This table gives computed minimum direct gap, electron affinity and ionisation energy for 6 films that contain silicon. The calculations used PBEsol as implemented in GPAW with local orbitals. We used structures relaxed previously with r2SCAN.

| crystal | crystal structure | film | minimum direct gap (eV) | electron affinity (eV) | ionisation energy (eV) |
|---|---|---|---|---|---|
| SiO2(100) | I4_1/amd | 3.5 Å | 5.42 | 2.637 | 7.9 |
| SiGeSn2(11-20) | P3m1 | 4.2 Å, H-capped | 2.65 | 2.889 | 5.2 |
| Si2GeSnC2(11-20) | P3m1 | 3.5 Å | 0.95 | 4.081 | 5.0 |
| Si2Ge2SnC(11-20) | P3m1 | 3.8 Å | 0.84 | 4.253 | 4.9 |
| SiGe(10-10) | wurtzite | 13.5 Å, H-capped | 0.73 | 3.438 | 4.2 |
| SrGaSiH(11-20) | P3m1 | 8.3 Å | 0.70 | 3.443 | 4.0 |

Ranked by ionisation energy or by minimum direct gap, the crystals appear in the same sequence. Among these crystals, the minimum direct gap is largest for SiO2(100) (5.42 eV). It is smallest for SrGaSiH(11-20) (0.70 eV).